Results for cadmium-doped crystals: distance to the site's neighbours, substitution energy and density of states near the Fermi level

Calculations with PBE in VASP 6.6.1 were carried out for 7 cadmium-doped crystals. The table gives the resulting distance to the site's neighbours, substitution energy and density of states near the Fermi level.

```json
[
  {"crystal": "NaAu2", "crystal structure": "cubic Laves", "defect": "Cd-doped, cell of 24 atoms", "mean distance to neighbours (Å)": 3.31, "substitution energy (eV)": 0.7, "DOS within 0.4 eV of the Fermi level (states/eV per atom)": 0.259},
  {"crystal": "LuInAu2", "crystal structure": "Heusler", "defect": "Cd-doped, cell of 32 atoms", "mean distance to neighbours (Å)": 2.99, "substitution energy (eV)": 0.0, "DOS within 0.4 eV of the Fermi level (states/eV per atom)": 0.389},
  {"crystal": "ZrAl3", "crystal structure": "I4/mmm", "defect": "Cd-doped, cell of 36 atoms", "mean distance to neighbours (Å)": 2.97, "substitution energy (eV)": 1.0, "DOS within 0.4 eV of the Fermi level (states/eV per atom)": 0.398},
  {"crystal": "Al10WMo", "crystal structure": "P312", "defect": "Cd-doped, cell of 36 atoms", "mean distance to neighbours (Å)": 2.86, "substitution energy (eV)": 1.5, "DOS within 0.4 eV of the Fermi level (states/eV per atom)": 0.229},
  {"crystal": "PdBi", "crystal structure": "NiAs type", "defect": "Cd-doped, cell of 32 atoms", "mean distance to neighbours (Å)": 2.85, "substitution energy (eV)": 0.2, "DOS within 0.4 eV of the Fermi level (states/eV per atom)": 0.503},
  {"crystal": "InNi3Bi", "crystal structure": "P-6m2", "defect": "Cd-doped, cell of 30 atoms", "mean distance to neighbours (Å)": 2.80, "substitution energy (eV)": 0.6, "DOS within 0.4 eV of the Fermi level (states/eV per atom)": 0.715},
  {"crystal": "AlNi", "crystal structure": "R-3m", "defect": "Cd-doped, cell of 32 atoms", "mean distance to neighbours (Å)": 2.70, "substitution energy (eV)": 1.6, "DOS within 0.4 eV of the Fermi level (states/eV per atom)": 0.522}
]
```

The density of states near the Fermi level ranges from 0.229 states/eV per atom for Cd-doped Al10WMo to 0.715 states/eV per atom for Cd-doped InNi3Bi. Crystals with a higher density of states near the Fermi level tend to have a smaller distance to the site's neighbours, although the relation is not strict. One departure from the trend concerns Cd-doped LuInAu2 and Cd-doped Al10WMo. With a density of states near the Fermi level of 0.389 states/eV per atom, Cd-doped LuInAu2 lies above Cd-doped Al10WMo at 0.229 states/eV per atom, but its distance to the site's neighbours, 2.99 Å, is larger than that of Cd-doped Al10WMo, 2.86 Å. Energies are reported for neutral defects, taking the pure elements as the reservoirs for exchanged atoms.